**Young's modulus, Debye temperature, longitudinal speed of sound and bulk modulus of crystals that contain cobalt: calculated values**

The table lists the Young's modulus, Debye temperature, longitudinal speed of sound and bulk modulus of 15 crystals that contain cobalt, which I calculated with EAM in LAMMPS.

| crystal | Young's modulus (GPa) | elastic Debye temperature (K) | longitudinal speed of sound (km/s) | bulk modulus (GPa) |
|---|---|---|---|---|
| Fe2Co3Pd3 (P4mm) | 146.09 | 333.9 | 5.0 | 181 |
| CoCu3 (Pmm2) | 140.68 | 359.9 | 4.8 | 135 |
| Co4NiPt2 (C2/m) | 154.30 | 299.7 | 4.5 | 191 |
| CoNi2PdPt (Pc) | 156.89 | 307.9 | 4.6 | 190 |
| Co9Cu (Amm2) | 176.67 | 408.9 | 5.5 | 182 |
| Co5AgPd (P2_1/m) | 150.93 | 348.0 | 5.1 | 168 |
| FeCo3Pt4 (P-4m2) | 174.53 | 282.8 | 4.3 | 223 |
| CoMo3 (Immm) | 233.94 | 414.0 | 5.6 | 184 |
| Fe2CoNiPd2 (Amm2) | 138.03 | 329.9 | 4.9 | 161 |
| FeCoNi9Pt (P3m1) | 199.03 | 400.9 | 5.2 | 187 |
| Co2NiPt (P4/mmm) | 158.86 | 310.4 | 4.6 | 198 |
| CoAg2 (I4/mmm) | 125.94 | 292.5 | 4.4 | 131 |
| Fe5Co2Ni3 (P2/m) | 128.36 | 354.9 | 4.9 | 140 |
| FeCoNi (Pmc2_1) | 140.65 | 369.0 | 5.1 | 153 |
| CoNiCu (C2/m) | 183.24 | 417.1 | 5.3 | 155 |

At the top of the range in Debye temperature is CoNiCu with 417.1 K, at the bottom FeCo3Pt4 with 282.8 K. Broadly, the Debye temperature rises with the longitudinal speed of sound across the table, though not in every case. One exception is Fe2Co3Pd3: its longitudinal speed of sound is higher than that of CoCu3 (5.0 km/s against 4.8 km/s), yet its Debye temperature is lower (333.9 K against 359.9 K).